For 11 crystals of three elements, the minimum direct gaps were calculated with PBE, using GPAW 26.7.0. The results are gathered in the table below. Before these calculations, the structures had been relaxed with another method, PBEsol. The mean atomic mass follows from the formula alone, so it is not among the calculated results.

| crystal | mean atomic mass (u) | minimum direct gap (eV) |
|---|---|---|
| BaZrO3 (cubic perovskite) | 55.3 | 3.428 |
| RbAuTe (Pmma) | 136.7 | 1.358 |
| YAl7N8 (P4/mmm) | 24.4 | 0.451 |
| GaInP2 (Pmn2_1) | 61.6 | 1.040 |
| Ca3BN3 (P4/mmm) | 24.7 | 0.598 |
| KFeSe2 (C2/c) | 63.2 | 0.580 |
| Sc2GaN3 (Immm) | 33.6 | 1.754 |
| ZrHfO4 (Cmmm) | 55.6 | 3.697 |
| Sc4InN5 (C2/m) | 36.5 | 1.358 |
| NaLuS2 (R-3m) | 65.5 | 3.192 |
| VPO5 (P4/n) | 23.1 | 2.039 |

The minimum direct gap of ZrHfO4, 3.697 eV, is the largest in the table, while that of YAl7N8, 0.451 eV, is the smallest. For these crystals the mean atomic mass does not follow the minimum direct gap in any clear way. The mean minimum direct gap is 3.055 eV for the 3 crystals that contain oxygen, and 1.291 eV for those that do not.